The table below lists density of states near the Fermi level, density and mean nearest-neighbour distance for 8 crystals that contain germanium. All values were calculated with r2SCAN in VASP.

| crystal | structure | DOS within 0.2 eV of the Fermi level (states/eV per atom) | density (g/cm³) | mean nearest-neighbour distance (Å) |
|---|---|---|---|---|
| NiIrSiGe | Pmc2_1 | 0.30 | 10.58 | 2.364 |
| Co2Pt2Si3Ge | Pm | 0.20 | 10.22 | 2.321 |
| Cu2AgGe | Heusler | 0.23 | 9.00 | 2.642 |
| AlNi4Ge3 | Im-3m | 0.38 | 8.13 | 2.515 |
| Ni2SiGe | Pmm2 | 0.29 | 7.43 | 2.334 |
| TiNbGe4 | F222 | 0.33 | 7.42 | 2.632 |
| LaAlGe | P4/nmm | 0.59 | 5.74 | 2.845 |
| Ti5Si3Ge2 | P2/m | 0.49 | 5.23 | 2.709 |

The trend is positive. Crystals whose density of states near the Fermi level is higher usually show a larger mean nearest-neighbour distance. An exception: NiIrSiGe has a higher density of states near the Fermi level than Cu2AgGe (0.30 states/eV per atom, 0.23 states/eV per atom), but a smaller mean nearest-neighbour distance (2.364 Å, 2.642 Å). The mean nearest-neighbour distance of LaAlGe is the largest in the set (2.845 Å). The mean nearest-neighbour distance of Co2Pt2Si3Ge is the smallest (2.321 Å).